We calculated the band gap and mean nearest-neighbour distance of 9 crystals that contain calcium. The method was rVV10, and the program was the unnamed code. The results fill the table below. The mean atomic mass is simply worked out from the chemical formula, not from the calculations.

```
crystal             mean atomic mass (u)  band gap (eV)  mean nearest-neighbour distance (Å)
Ca2Al2Se5 (P-3m1)                     59           0.54                                 2.56
Ca2TaBiO6 (Pmm2)                      57           1.41                                 2.07
CaSnO2 (P4mm)                         48           1.42                                 2.24
SrCaZrSnO6 (F-43m)                    43           3.62                                 2.23
NaCa2OsO6 (Fm-3m)                     39           0.00                                 2.10
Ca2TiRuO6 (P4/mmm)                    33           0.00                                 2.09
CaCl2O4 (Ccce)                        25           2.23                                 1.73
CaAlSiH (P3m1)                        24           0.50                                 2.09
CaB6 (Pm-3m)                          15           0.00                                 1.87
```

The mean atomic mass and the mean nearest-neighbour distance tend to rise together. Where the mean atomic mass is higher, the mean nearest-neighbour distance is usually larger too. Ca2TaBiO6 and NaCa2OsO6 go against the trend. The mean atomic mass is 57 u for Ca2TaBiO6 and 39 u for NaCa2OsO6. But the mean nearest-neighbour distance is 2.07 Å for Ca2TaBiO6 and 2.10 Å for NaCa2OsO6, so it is smaller for Ca2TaBiO6.